On the change in volume per atom, density of states near the Fermi level and distance to the site's neighbours of lanthanum-doped crystals

Calculations with PBEsol in the unnamed code yield the change in volume per atom, density of states near the Fermi level and distance to the site's neighbours of 15 lanthanum-doped crystals, which the table collects.

\begin{tabular}{lrrrrr}
\hline
crystal & crystal structure & defect & change in volume (\%) & DOS within 0.4 eV of the Fermi level (states/eV per atom) & mean distance to neighbours (Å) \\
\hline
K2Ag8Te3Se3 & Pmm2 & La-doped, cell of 32 atoms & -2.601 & 0.22 & 3.82 \\
Ba3Al3Ga2 & P6\_3/mmc & La-doped, cell of 32 atoms & -1.671 & 0.47 & 3.49 \\
Ac2ZnPb & Heusler & La-doped, cell of 32 atoms & -0.691 & 0.90 & 3.40 \\
BaMg2Zn2Si3 & P-4m2 & La-doped, cell of 32 atoms & -1.493 & 0.19 & 3.36 \\
ThPt2 & cubic Laves & La-doped, cell of 24 atoms & 0.013 & 0.73 & 3.25 \\
Ba7Ga4As9 & Pmmn & La-doped, cell of 40 atoms & -0.311 & 0.08 & 3.22 \\
ThIr2 & cubic Laves & La-doped, cell of 24 atoms & 0.130 & 0.82 & 3.20 \\
ThSi & Pnma & La-doped, cell of 32 atoms & 0.247 & 0.77 & 3.11 \\
CeCo2Si2 & I4/mmm & La-doped, cell of 25 atoms & 1.259 & 1.26 & 3.09 \\
Ti & hcp & La-doped, cell of 36 atoms & 2.025 & 1.32 & 2.99 \\
CaNbPd6 & P4/mmm & La-doped, cell of 32 atoms & 0.995 & 0.31 & 2.90 \\
YNi & Pnma & La-doped, cell of 32 atoms & 0.627 & 0.74 & 2.90 \\
YP & rock salt & La-doped, cell of 32 atoms & 1.359 & 0.12 & 2.87 \\
CaCu2O3 & Pmmn & La-doped, cell of 48 atoms & 1.401 & 0.31 & 2.43 \\
MoN & P6\_3mc & La-doped, cell of 32 atoms & 4.232 & 0.46 & 2.37 \\
\hline
\end{tabular}

Of the crystals in the table, La-doped MoN has the largest change in volume per atom, 4.232 %, and La-doped K2Ag8Te3Se3 the smallest change in volume per atom, −2.601 %. In most cases, where the change in volume per atom is larger, the distance to the site's neighbours is smaller.

Compare La-doped CeCo2Si2 and La-doped YNi: the first has the larger change in volume per atom, 1.259 % against 0.627 %, but its distance to the site's neighbours is larger, 3.09 Å against 2.90 Å. The tendency also fails for La-doped Ti and La-doped YP. Of the two, La-doped Ti has the larger change in volume per atom, at 2.025 % against 1.359 %, while its distance to the site's neighbours (2.99 Å) is larger than that of La-doped YP (2.87 Å). A mean change in volume per atom of −1.158 % is found for the 3 crystals that contain barium, compared with 0.750 % for the rest.